**Table of electron affinity and band gap for films that contain oxygen**

Calculations with PBEsol, carried out in GPAW, gave the electron affinity and band gap of 11 films that contain oxygen shown in the table.

\begin{tabular}{lrrrr}
\hline
crystal & crystal structure & film & electron affinity (eV) & band gap (eV) \\
\hline
Ba2CaB2O6(100) & C2/m & 4.2 Å & 1.387 & 2.259 \\
Al2O3(001) & C2/m & 21.9 Å & 3.825 & 2.823 \\
NaClO4(001) & Cmcm & 10.7 Å & 1.937 & 5.633 \\
MgO(110) & rock salt & 4.5 Å & 3.143 & 1.337 \\
Zn2CdO3(100) & Cmc2\_1 & 10.1 Å & 5.459 & 0.920 \\
BiAsTeO2(101) & – & 8 Å, As at the surface & 4.597 & 0.740 \\
SnO2(100) & I4/m & 5.3 Å & 6.655 & 0.252 \\
GeSnO4(010) & Cmmm & 13.1 Å & 6.503 & 0.963 \\
Sc2TiSiO7(010) & Cm & 8.7 Å & 2.525 & 3.874 \\
TaBiO4(110) & I4\_1/amd & 7.9 Å & 4.379 & 2.978 \\
Ge2N2O(110) & Cmc2\_1 & 4.9 Å & 4.719 & 1.936 \\
\hline
\end{tabular}

The largest electron affinity in the set belonged to SnO2(100), at 6.655 eV, while Ba2CaB2O6(100) had the smallest electron affinity, at 1.387 eV. When the crystals were compared pairwise, the one with the larger band gap usually had the smaller electron affinity. For GeSnO4(010) and BiAsTeO2(101), the relation was reversed: GeSnO4(010) had the larger band gap (0.963 eV, compared with 0.740 eV), yet its electron affinity (6.503 eV) was larger than that of BiAsTeO2(101) (4.597 eV).